### Calculated maximum atomic spin moment and work function of films that contain nickel

Using WC in SIESTA 5.4.2, I worked out the maximum atomic spin moment and work function for 12 films that contain nickel, and these calculated values make up the table below. All structures had first been relaxed with PBE, and these relaxed structures were then used for the calculations.

```
crystal          crystal structure    film  max. spin moment of an atom (μB)  work function (eV)
ZnFeNiSn(110)                 P4mm   8.6 Å                             2.771                 4.2
Fe3Ni2(001)                   C2/m  16.5 Å                             2.825                 4.4
VNiSi(110)            half-Heusler   5.8 Å                             0.941                 4.4
FeNiB2(010)                   Amm2   8.7 Å                             2.129                 4.6
Cr2NiTe4(001)                 C2/m  11.9 Å                             3.655                 4.6
CoNi3Pd2(010)                 Amm2   5.6 Å                             2.060                 4.6
MnNiTe2(10-10)               P-3m1  14.1 Å                             4.101                 4.7
MnFe2CoNi2(001)               P2/m   6.1 Å                             3.267                 4.7
Fe2NiPt(110)                  Pmmm   4.3 Å                             2.963                 4.8
FeNi3(111)              Cu3Au type   8.2 Å                             2.953                 5.0
Ni3Pd(111)              Cu3Au type   8.4 Å                             0.753                 5.0
NiPd5(10-10)                 P-3m1   4.8 Å                             0.957                 5.1
```

Of the crystals in the table, MnNiTe2(10-10) has the largest maximum atomic spin moment (4.101 μB) and Ni3Pd(111) has the smallest maximum atomic spin moment (0.753 μB). Knowing the work function of a crystal in this table does not say much about its maximum atomic spin moment.